A table of computed defect formation energy and gap between filled and empty levels for point defects in crystals that contain aluminium

We report the defect formation energy and gap between filled and empty levels of 11 point defects in crystals that contain aluminium. All values were computed with PBE in SIESTA 5.4.2.

```
crystal      crystal structure                                              defect  defect formation energy (eV)  gap between filled and empty levels (eV)
Al5GaN6                     Cm   Ga-on-Al antisite (site 3 of 5), cell of 36 atoms                          1.92                                     3.550
Ga3AlN4                   P3m1                 Ga-on-Al antisite, cell of 32 atoms                          1.86                                     2.158
Al3InN4                   P3m1                    O interstitial, cell of 33 atoms                          0.92                                     1.483
ScAlGaN3                  P3m1                 Ga-on-Sc antisite, cell of 24 atoms                          3.87                                     1.105
AlIn3P4                  P-4m2                    O interstitial, cell of 33 atoms                         -2.10                                     1.039
AlGa2Sb2As                Imm2  As-on-Ga antisite (next to 4 Sb), cell of 30 atoms                          1.49                                     0.264
AlBN2                    P-4m2                         N vacancy, cell of 31 atoms                          4.38                                     0.175
Al2Ga2InSb5                R3m   Al-on-Ga antisite (site 2 of 2), cell of 30 atoms                         -0.03                                     0.037
Al2SbP                   P-4m2                        Sb vacancy, cell of 31 atoms                          2.19                                     0.000
LaAlO3                  I4/mcm                        Al vacancy, cell of 39 atoms                         11.84                                     0.000
Al3GaIn2N6                  Cm                    F interstitial, cell of 37 atoms                         -0.13                                     0.000
```

In this set, the defect formation energy does not follow the gap between filled and empty levels in any clear way. Averaged over the 6 crystals that contain nitrogen, the gap between filled and empty levels is 1.412 eV. The other crystals give a mean of 0.268 eV.